## Minimum direct gap and electron affinity across films that contain lead

Below are minimum direct gap and electron affinity of 7 films that contain lead. All values come from HSE06@PBE calculations in GPAW 26.7.0. Structural relaxation preceded these calculations and was done with PBEsol.

| crystal | crystal structure | film | minimum direct gap (eV) | electron affinity (eV) |
|---|---|---|---|---|
| PbTe(110) | rock salt | 11.4 Å | 0.66 | 4.11 |
| PbSe(001) | rock salt | 15.2 Å | 1.00 | 3.68 |
| Pb5TeS4(110) | I4/m | 6.7 Å | 1.30 | 3.18 |
| Pb2SeS(100) | P4/nmm | 6.4 Å | 1.44 | 3.83 |
| SnPbSeS(11-20) | R3m | 8.4 Å | 1.53 | 3.34 |
| CdPbO2(010) | P2_1/m | 4.0 Å | 3.62 | 2.54 |
| SrPbF4(11-20) | R-3m | 6.2 Å | 5.83 | 1.11 |

PbTe(110) has the largest electron affinity in the table, 4.11 eV. The smallest electron affinity, 1.11 eV, belongs to SrPbF4(11-20). A larger electron affinity generally goes with a smaller minimum direct gap in this set. Against this tendency, Pb2SeS(100) has a larger electron affinity than PbSe(001) (3.83 eV against 3.68 eV) and still a larger minimum direct gap (1.44 eV against 1.00 eV). Averaged over the 3 crystals that contain selenium, the electron affinity is 3.62 eV. For the rest it is 2.74 eV.